Here are the mean nearest-neighbour distance and elastic constant C12 for 6 crystals that contain lutetium. All values were calculated with PW91, using SIESTA 5.4.2.

| crystal | structure | mean nearest-neighbour distance (Å) | C12 (GPa) |
|---|---|---|---|
| LuGaIn2 | P4/mmm | 3.15 | 36.4 |
| LuAlIn2 | P4/mmm | 3.16 | 38.4 |
| LuIn3 | Cu3Au type | 3.26 | 40.8 |
| LuIn2Ge | P4/mmm | 3.07 | 46.5 |
| LuIn2Si | P4/mmm | 3.03 | 49.2 |
| LuZnAlPd | F-43m | 2.83 | 96.2 |

Of all the crystals here, LuZnAlPd has the highest elastic constant C12 (96.2 GPa), while LuGaIn2 has the lowest (36.4 GPa). Crystals with a higher elastic constant C12 mostly have a smaller mean nearest-neighbour distance. Compare LuIn3 and LuGaIn2: the elastic constant C12 is higher for LuIn3 (40.8 GPa, against 36.4 GPa), but the mean nearest-neighbour distance is larger (3.26 Å, against 3.15 Å).